For 15 point defects in crystals that contain oxygen, the substitution energy, maximum atomic spin moment and change in volume per atom were calculated with PBEsol using VASP. The results are tabulated below.

| crystal | crystal structure | defect | substitution energy (eV) | max. spin moment of an atom (μB) | change in volume (%) |
|---|---|---|---|---|---|
| Al2AsPO8 | I-4 | Hg-doped, cell of 24 atoms | 8.98 | 0.2 | 1.7 |
| Al3GaO6 | R3 | W-doped, cell of 40 atoms | 6.76 | 2.2 | 2.6 |
| AlCuSi2O6 | C2/c | Ge-doped, cell of 40 atoms | 5.62 | 0.3 | −0.2 |
| ZnO | zinc blende | Pt-doped, cell of 32 atoms | 5.52 | 1.2 | 1.6 |
| GaInO3 | R32 | N-doped, cell of 40 atoms | 4.67 | 0.5 | 0.4 |
| MgO | wurtzite | Fe-doped, cell of 36 atoms | 4.08 | 3.5 | 0.2 |
| AlFe2O4 | spinel | Ge-doped, cell of 28 atoms | 3.21 | 3.8 | 0.7 |
| Mg2TiGeO6 | R3 | Al-doped, cell of 40 atoms | 2.88 | 0.1 | −0.7 |
| ScGa2InO6 | P-3m1 | Zn-doped, cell of 30 atoms | 2.86 | 0.2 | 0.5 |
| Ni2SiO4 | spinel | Ga-doped, cell of 28 atoms | 2.84 | 1.5 | 1.5 |
| ZrHfGe2O8 | P422 | Y-doped, cell of 48 atoms | 1.88 | 0.0 | 1.4 |
| Li2Cr3TeO8 | R-3m | Mn-doped, cell of 28 atoms | 0.92 | 3.6 | 0.7 |
| LaBiO3 | R3c | Ge-doped, cell of 30 atoms | 0.86 | 0.3 | −3.0 |
| AlBiO3 | R3c | Sn-doped, cell of 40 atoms | 0.67 | 0.3 | −0.4 |
| LaCrO3 | R-3c | Ti-doped, cell of 40 atoms | −2.18 | 2.6 | 0.8 |

Sorting by the change in volume per atom did not bring the maximum atomic spin moment into any clear order here. Of all entries, Ge-doped AlFe2O4 gave the largest maximum atomic spin moment (3.8 μB) and Y-doped ZrHfGe2O8 the smallest (0.0 μB). The defect energies assumed neutral defects and exchange of atoms with the pure elements.